Table of ionisation energy and minimum direct gap for a set of films with (001) faces

This report covers 11 films with (001) faces. Their ionisation energy and minimum direct gap were obtained from HSE03 calculations carried out in VASP and are given in the following table. Structural relaxation had been carried out in advance with PBEsol, and the resulting geometries were used as given.

| crystal | crystal structure | film | ionisation energy (eV) | minimum direct gap (eV) |
|---|---|---|---|---|
| SnO2(001) | Pa-3 | 10.2 Å | 8.2 | 1.7 |
| HfO2(001) | rutile | 6.4 Å | 7.4 | 5.4 |
| TiO2(001) | I4_1/amd | 21.5 Å | 7.0 | 2.9 |
| AgCl(001) | rock salt | 5.4 Å | 6.5 | 3.5 |
| Sr3Cd2O5(001) | – | 13 Å, Cd at the surface | 6.3 | 2.0 |
| TlI(001) | – | 8 Å, Tl at the surface | 6.2 | 3.7 |
| MgO(001) | rock salt | 12.6 Å | 6.2 | 4.7 |
| RbI(001) | – | 8 Å, Rb at the surface | 6.2 | 4.6 |
| CsI(001) | – | 8 Å, Cs at the surface | 6.0 | 4.7 |
| PbSe(001) | rock salt | 9.2 Å | 4.6 | 1.1 |
| SrO(001) | – | 13 Å, Sr at the surface | 4.4 | 3.3 |

The minimum direct gap ranges from 1.1 eV for PbSe(001) to 5.4 eV for HfO2(001). A comparison of minimum direct gap and ionisation energy across the table reveals no clear trend.